This section reports the band gaps of 9 crystals of three elements. The values were calculated with Quantum ESPRESSO, using PBE+D3(BJ). The crystal structures used here had previously been relaxed with PBEsol. The mean atomic mass listed for each crystal is fixed by its formula rather than computed.

```
crystal           band gap (eV)  mean atomic mass (u)
K2Si4O9 (P-1)               4.6                  22.3
SnSiO4 (F-43m)              3.0                  35.1
LaH2F (P6/mmm)              2.5                  40.0
AlBAs2 (P3m1)               0.2                  46.9
Mg2Sn3O5 (I-4m2)            0.0                  48.5
GaCuS2 (P4/mmm)             0.0                  49.3
LaIO (P4/nmm)               3.3                  93.9
In4Ag3Sb (Pm)               0.0                 113.1
InAg2Au (F222)              0.0                 131.9
```

A mean band gap of 2.7 eV is obtained for the 4 crystals that contain oxygen, compared with 0.5 eV for the others. In general, the mean atomic mass is lower where the band gap is larger. A counterexample is LaIO, whose band gap (3.3 eV) is larger than that of AlBAs2 (0.2 eV) but whose mean atomic mass (93.9 u) is higher than the value for AlBAs2 (46.9 u).